The ionisation energy and minimum direct gap in the following table are calculated values. They were obtained with LDA in Quantum ESPRESSO for 6 sheets that contain hafnium.

```
crystal                     form  ionisation energy (eV)  minimum direct gap (eV)
HfO2                single layer                     8.2                     5.26
ZrHfN2Cl2           single layer                     6.8                     2.25
ZrHfBr2N2           single layer                     6.4                     2.15
ZrHfI2N2            single layer                     5.1                     1.90
HfS2       turned 180°, S over S                     6.4                     1.74
Hf2Se3S             single layer                     5.8                     0.45
```

On the whole, the ionisation energy rises with the minimum direct gap: where the minimum direct gap is larger, the ionisation energy is mostly higher too. One exception is ZrHfI2N2, whose minimum direct gap of 1.90 eV is larger than the 1.74 eV of HfS2, whilst its ionisation energy, 5.1 eV, is lower than 6.4 eV. With 5.26 eV, the minimum direct gap of HfO2 is the largest in this table. The minimum direct gap of Hf2Se3S, 0.45 eV, is the smallest.